A table of electron affinity and minimum direct gap for films that contain oxygen

Collected here are 13 films that contain oxygen together with their electron affinity and minimum direct gap, as calculated in GPAW 26.7.0 with PBEsol.

| crystal | crystal structure | film | electron affinity (eV) | minimum direct gap (eV) |
|---|---|---|---|---|
| SrMgO2(001) | Pnma | 5.4 Å | 2.827 | 3.037 |
| ScAlO3(100) | C2/m | 6.2 Å | 2.150 | 4.625 |
| Y2TeO6(10-11) | R-3 | 9.8 Å | 3.127 | 2.943 |
| Y3P3S2O10(100) | – | 10 Å, S at the surface | 2.719 | 2.785 |
| KBrO4(001) | I4_1/a | 13.0 Å | 4.499 | 3.106 |
| Hf2Ti2SO7(100) | – | 8 Å, S at the surface | 4.479 | 2.845 |
| HfO2(001) | Pbca | 5.0 Å | 4.246 | 3.167 |
| TiO2(001) | – | 14 Å, O at the surface | 3.991 | 2.786 |
| Hf2TiO6(010) | – | 8 Å, Ti at the surface | 2.517 | 2.323 |
| AlPO4(001) | P2_1 | 13.4 Å | 3.152 | 4.712 |
| Sr2SO(11-20) | R-3m | 3.9 Å | 1.870 | 2.426 |
| PbCO3(010) | – | 8 Å, O at the surface | 3.318 | 3.540 |
| In2O3(100) | Pbcn | 16.0 Å | 5.000 | 0.928 |

The minimum direct gap ranges from 0.928 eV for In2O3(100) up to 4.712 eV for AlPO4(001). Sorting the crystals by electron affinity leaves their minimum direct gap without any recognisable pattern. For Y2TeO6(10-11) and AlPO4(001), the electron affinities nearly agree at 3.127 eV and 3.152 eV, while the minimum direct gaps, 2.943 eV and 4.712 eV, are clearly apart.